# Volume per atom, band gap, effective electron mass and formation energy for a set of crystals that contain indium

This file holds volume per atom, band gap, effective electron mass and formation energy for 8 crystals that contain indium. The values come from PBE calculations run in VASP.

```
crystal            volume per atom (Å³)  band gap (eV)  electron mass (mₑ)  formation energy (eV/atom)
AlIn3N4 (P-43m)                   14.53            0.4               0.063                      -0.233
GaIn2P3 (Cmc2_1)                  24.41            0.8               0.064                      -0.284
Al2GaIn5P8 (Amm2)                 24.18            1.0               0.096                      -0.340
InAlN2 (Pmn2_1)                   13.08            1.0               0.171                      -0.585
ScAl6InN8 (R-3m)                   9.39            1.4               0.706                      -1.031
Sc4InN5 (R3m)                     14.93            1.8               0.339                      -1.269
Sc4Al2InN7 (R3m)                  10.88            0.8               0.477                      -1.309
YAl2InO6 (R3)                     11.24            3.2               0.369                      -2.664
```

Sorting by formation energy roughly reverses the order by band gap. Crystals with a higher formation energy mostly have a smaller band gap. Compare Al2GaIn5P8 and Sc4Al2InN7. Al2GaIn5P8 has the higher formation energy, -0.340 eV/atom against -1.309 eV/atom. But its band gap is larger, 1.0 eV against 0.8 eV. Among these crystals, the band gap of YAl2InO6 is largest, at 3.2 eV. The band gap of AlIn3N4 is smallest, at 0.4 eV.